Below are Debye temperature, lattice parameter a, longitudinal speed of sound and shear modulus of 13 crystals with the rock-salt structure. None of the values is measured. They were computed in SIESTA with PBEsol.

| crystal | elastic Debye temperature (K) | a (Å) | longitudinal speed of sound (km/s) | shear modulus (GPa) |
|---|---|---|---|---|
| CsBr | 139.4 | 7.0776 | 2.75 | 8.78 |
| KCl | 236.6 | 6.2559 | 3.99 | 10.08 |
| CsF | 177.4 | 5.8661 | 3.16 | 12.11 |
| BaS | 258.2 | 6.3551 | 4.35 | 26.95 |
| MgTe | 296.3 | 5.9527 | 4.47 | 34.29 |
| SiSb | 324.9 | 5.6180 | 4.88 | 42.64 |
| ScSe | 355.1 | 5.4218 | 5.36 | 43.35 |
| ZrS | 409.9 | 5.1748 | 6.24 | 59.74 |
| ScS | 515.4 | 5.1536 | 7.16 | 60.00 |
| TaN | 431.5 | 4.3838 | 5.75 | 123.13 |
| ZrC | 711.4 | 4.6745 | 8.32 | 174.08 |
| TaC | 592.8 | 4.4413 | 6.72 | 233.13 |
| AlN | 1227.2 | 4.0524 | 11.86 | 236.31 |

At the top of the lattice parameter a range is CsBr, with 7.0776 Å. At the bottom is AlN, with 4.0524 Å. The lattice parameter a and the shear modulus tend to move in opposite directions. Crystals with a larger lattice parameter a mostly have a lower shear modulus. The trend fails for BaS and KCl. By lattice parameter a, BaS is ahead: 6.3551 Å against 6.2559 Å. By shear modulus, the result is higher for BaS: 26.95 GPa against 10.08 GPa.